### Band gaps across crystals that contain sulfur

This table covers 15 crystals that contain sulfur. Their band gaps were calculated in the unnamed plane-wave code at the PBE level. The mean atomic mass column is taken from the formulas rather than computed.

```
crystal            mean atomic mass (u)  band gap (eV)
BeS (I4_1md)                      20.54            1.7
SiS3 (Im-3m)                      31.07            0.0
ScSiS3 (P4/mmm)                   33.84            0.0
InBS2 (P-3m1)                     47.44            0.0
Sc2GaS (P6/mmm)                   47.92            0.0
ZnS (Imm2)                        48.72            2.0
SrCdSiS4 (Ama2)                   50.91            2.7
GaInSeS4 (Imma)                   55.96            0.0
MgCd3S4 (Cmmm)                    61.22            0.3
Cd3SnS4 (I4/mmm)                  73.02            0.0
LaAgS2 (R-3m)                     77.72            2.2
Cd5HgS6 (P2)                      79.58            0.7
Sn5Se2S3 (I4/mmm)                 84.77            0.2
TlAgS2 (P4/mmm)                   94.09            0.0
SnPb2S3 (I4/mmm)                 104.88            0.1
```

No clear link between band gap and mean atomic mass appears in these data.